Survey of work function and net spin moment per atom in films with (100) faces

The table lists the work function and net spin moment per atom of 10 films with (100) faces, calculated with PBE in SIESTA. The geometries come from an earlier relaxation with PBEsol.

| crystal | crystal structure | film | work function (eV) | net moment per atom (μB) |
|---|---|---|---|---|
| TiVO4(100) | Cmmm | 6.4 Å | 5.43 | 0.17 |
| CrO2(100) | P4_2/mnm | 6.6 Å | 5.89 | 0.67 |
| CoRuSi2(100) | P2_1 | 13.7 Å | 4.30 | 0.06 |
| Mn2Cu3(100) | C2/m | 11.0 Å | 3.73 | 1.45 |
| Ni2Ag3(100) | – | 8 Å, Ag at the surface | 4.35 | 0.12 |
| FeCo(100) | Cmmm | 4.2 Å | 3.52 | 2.31 |
| CoAgIr(100) | Imm2 | 4.0 Å | 3.84 | 0.90 |
| CoRu3(100) | Imm2 | 8.0 Å | 4.19 | 0.33 |
| LiMnAs(100) | P4/nmm | 5.7 Å | 3.17 | 0.89 |
| NbVO4(100) | I-4m2 | 5.8 Å | 3.91 | 0.25 |

Crystals with a larger work function tend to have a smaller net spin moment per atom. An exception is CrO2(100). With a larger work function than CoRuSi2(100) (5.89 eV and 4.30 eV), it has the larger net spin moment per atom (0.67 μB and 0.06 μB). Dividing the table by whether the crystals contain oxygen gives 3 crystals with a mean work function of 5.08 eV and a remainder with a mean of 3.87 eV. The work function ranges from 3.17 eV for LiMnAs(100) to 5.89 eV for CrO2(100).